**Exercise: effective hole mass, band gap, elastic constant C11 and elastic constant C44 of crystals that contain gallium**

Each row of the table is one of 16 crystals that contain gallium. The columns give effective hole mass, band gap, elastic constant C11 and elastic constant C44, calculated with r2SCAN and the program VASP.

```
crystal              hole mass (mₑ)  band gap (eV)  C11 (GPa)  C44 (GPa)
MgTiGaIr (F-43m)                0.7           1.26        195     117.29
SrTiGaIr (F-43m)                0.5           0.61        165       0.87
Y2GaN3 (I4/mmm)                 0.4           1.16        308     117.04
GaIn3H12 (R-3m)                 0.4           0.87         65      21.70
Sc2GaN3 (I4/mmm)                0.4           0.85        421     164.15
GaAgHg2S4 (I-42m)               0.3           0.52         78      23.20
GaAgSe2 (I-42d)                 0.2           0.81         78      20.93
Al4GaSb2As3 (I-4m2)             0.2           1.05        128      50.11
Ga2BAsP2 (I-4m2)                0.2           0.69        195      78.26
Ga2SiSe (I-42d)                 0.2           1.38         98      47.63
Ga3AsP2 (I-4m2)                 0.2           1.75        167      60.85
GaBAs2 (P-4m2)                  0.2           0.76        205      86.08
Ga5InAs6 (P3m1)                 0.1           0.45        132      37.98
Ga2CdSiAs4 (I-42m)              0.1           0.78        109      53.40
GaIn2As2P (I-4m2)               0.1           0.50        120      46.25
Ga2CdGeAs4 (I-42m)              0.1           0.42        104      50.13
```

The elastic constant C44 and the elastic constant C11 go roughly hand in hand here. A higher elastic constant C44 generally comes with a higher elastic constant C11. Ga2SiSe and SrTiGaIr run against this tendency. Although Ga2SiSe has the higher elastic constant C44 (47.63 GPa, compared with 0.87 GPa for SrTiGaIr), its elastic constant C11 of 98 GPa is lower than the 165 GPa of SrTiGaIr. We find the same kind of exception for Ga2CdGeAs4 and Ga5InAs6. Here Ga2CdGeAs4 has the higher elastic constant C44, 50.13 GPa compared with 37.98 GPa. Its elastic constant C11 should then follow the tendency. Instead, the elastic constant C11 of Ga2CdGeAs4 is lower, at 104 GPa compared with 132 GPa for Ga5InAs6. Look at the column for the elastic constant C44. Its largest entry, 164.15 GPa, is that of Sc2GaN3. Its smallest entry, 0.87 GPa, is that of SrTiGaIr.